**Volume per atom, formation energy and density for crystals of three elements**

Using Quantum ESPRESSO with PBEsol, we calculated the volume per atom, formation energy and density of 9 crystals of three elements, and the results are collected in the table.

```
crystal,structure,volume per atom (Å³),formation energy (eV/atom),density (g/cm³)
ZnHgS2,R3m,22.140,-0.4662,6.2
In4NiCu7,P-3m1,14.216,0.0218,9.4
Na4IrO4,I4/m,13.159,-1.2269,4.9
Ga2Ge2O7,C2/c,12.072,-1.7893,5.0
Li6ZnCd,R-3m,16.733,-0.1235,2.7
ZrHfNi6,P-6m2,12.508,-0.5103,10.3
Ta4CN,P31m,13.311,-0.8611,15.6
Hg4Te3Se,P-43m,33.250,-0.1319,7.9
TaNbN2,P4/mmm,10.476,-1.1450,12.0
```

Volume per atom and formation energy tend to rise together here: where the volume per atom is larger, the formation energy is usually higher too. ZnHgS2 and In4NiCu7 run against this tendency: ZnHgS2 has the larger volume per atom of the two (22.140 Å³ against 14.216 Å³), yet its formation energy is lower (-0.4662 eV/atom against 0.0218 eV/atom). At 33.250 Å³, the volume per atom of Hg4Te3Se is the largest listed. TaNbN2 sits at the other end with 10.476 Å³.